For 13 crystals that contain oxygen, the minimum direct gaps were calculated with RPBE+D3 in GPAW 26.7.0. The results follow. Prior to the calculations, each structure was relaxed using PBE. Mean atomic mass is determined by the formula and was not calculated.

<table>
<tr><th>crystal</th><th>minimum direct gap (eV)</th><th>mean atomic mass (u)</th></tr>
<tr><td>BiSbO4 (Cmmm)</td><td>1.872</td><td>66</td></tr>
<tr><td>Mg2Ga2O5 (P2_1/m)</td><td>2.748</td><td>30</td></tr>
<tr><td>ZnBeO2 (I-42d)</td><td>2.708</td><td>27</td></tr>
<tr><td>Mg2Al2O5 (P-1)</td><td>3.528</td><td>20</td></tr>
<tr><td>Mg2In2O5 (C2/m)</td><td>1.889</td><td>40</td></tr>
<tr><td>NaBiO2 (C2/c)</td><td>1.220</td><td>66</td></tr>
<tr><td>RbTlBi2O4 (C2)</td><td>2.175</td><td>96</td></tr>
<tr><td>CaBHO3 (P2_1/c)</td><td>5.238</td><td>17</td></tr>
<tr><td>SrPbO3 (Cmcm)</td><td>0.898</td><td>69</td></tr>
<tr><td>RbAgBi2O4 (C2)</td><td>2.247</td><td>84</td></tr>
<tr><td>NaO (P-62m)</td><td>2.387</td><td>19</td></tr>
<tr><td>GaBiO4 (P3_121)</td><td>1.157</td><td>57</td></tr>
<tr><td>SrSb2O6 (P-31m)</td><td>3.241</td><td>47</td></tr>
</table>

A larger minimum direct gap generally goes with a lower mean atomic mass. An exception is RbTlBi2O4. With a larger minimum direct gap than GaBiO4 (2.175 eV and 1.157 eV), it has the higher mean atomic mass (96 u and 57 u). The minimum direct gap ranges from 0.898 eV for SrPbO3 to 5.238 eV for CaBHO3. The 5 crystals that contain bismuth have a mean minimum direct gap of 1.734 eV, against 2.830 eV for the others.